Table 1 gives calculated values of Fermi velocity and density of states near the Fermi level for 14 crystals that contain oxygen. The calculations used PBEsol and were run in VASP. Before these calculations, all structures had been relaxed with PBE. The mean atomic mass is included for reference. It is obtained from the formula rather than computed.

| crystal | mean Fermi velocity (×10⁵ m/s) | DOS within 0.2 eV of the Fermi level (states/eV per atom) | mean atomic mass (u) |
|---|---|---|---|
| Ti2O (CdI2 type) | 3.73 | 0.367 | 37.2 |
| CuO (P4_2/mmc) | 2.96 | 0.560 | 39.8 |
| LiFeO2 (R3m) | 1.43 | 0.744 | 23.7 |
| SrFeO2 (P4/mmm) | 3.26 | 0.485 | 43.9 |
| InCuO2 (R3m) | 1.86 | 0.402 | 52.6 |
| InCuO2 (P4mm) | 4.97 | 0.356 | 52.6 |
| CaFeO2 (P4/mmm) | 3.60 | 0.453 | 32.0 |
| Ti2CO (R-3m) | 4.49 | 0.436 | 30.9 |
| FePbO2 (P4/mmm) | 3.17 | 0.544 | 73.8 |
| Zr2CO (R-3m) | 6.44 | 0.299 | 52.6 |
| MgPtO2 (R-3m) | 2.63 | 0.913 | 62.8 |
| ZrTi2O (Cmmm) | 2.84 | 0.658 | 50.7 |
| HgPtO2 (R-3m) | 3.60 | 0.858 | 106.9 |
| BaPtO2 (R-3m) | 1.27 | 1.883 | 91.1 |

Where the density of states near the Fermi level is higher, the Fermi velocity is usually lower. HgPtO2 runs against this tendency when compared with InCuO2 (R3m). Its density of states near the Fermi level is higher, with 0.858 states/eV per atom as opposed to 0.402 states/eV per atom. Its Fermi velocity, however, is higher, with 3.60 ×10⁵ m/s as opposed to 1.86 ×10⁵ m/s.